The table gives band gaps of 16 crystals that contain sulfur. These are calculated values, obtained with PW91 in Quantum ESPRESSO. Before these calculations, the structures were relaxed with PBEsol. Unlike the other columns, mean atomic mass is not a calculated value. It is set by the formula.

| crystal | structure | mean atomic mass (u) | band gap (eV) |
|---|---|---|---|
| SrS | rock salt | 60 | 2.431 |
| Hf2SN2 | Immm | 83 | 2.108 |
| LiSbS2 | P-3m1 | 48 | 1.020 |
| MgGeSeS | R3m | 52 | 0.899 |
| Cd4HgS5 | P6_3mc | 81 | 0.642 |
| InTlS2 | R-3m | 96 | 0.451 |
| PbS | rock salt | 120 | 0.312 |
| NbAgS3 | R3c | 59 | 0.256 |
| TlBiS2 | R-3m | 119 | 0.255 |
| ZrPtPb3S7 | I4mm | 94 | 0.000 |
| YGeSbS4 | I-4m2 | 59 | 0.000 |
| LiSbS2 | C2/c | 48 | 0.000 |
| BaSrHf2S6 | P-6m2 | 77 | 0.000 |
| ZrPtSn3S7 | I4mm | 72 | 0.000 |
| WS3 | P6/mmm | 70 | 0.000 |
| Hg8SeS7 | P3m1 | 119 | 0.000 |

There is no clear trend between the band gap and the mean atomic mass here. A similar band gap does not mean a similar mean atomic mass. NbAgS3 and TlBiS2 show 0.256 eV and 0.255 eV, but 59 u and 119 u.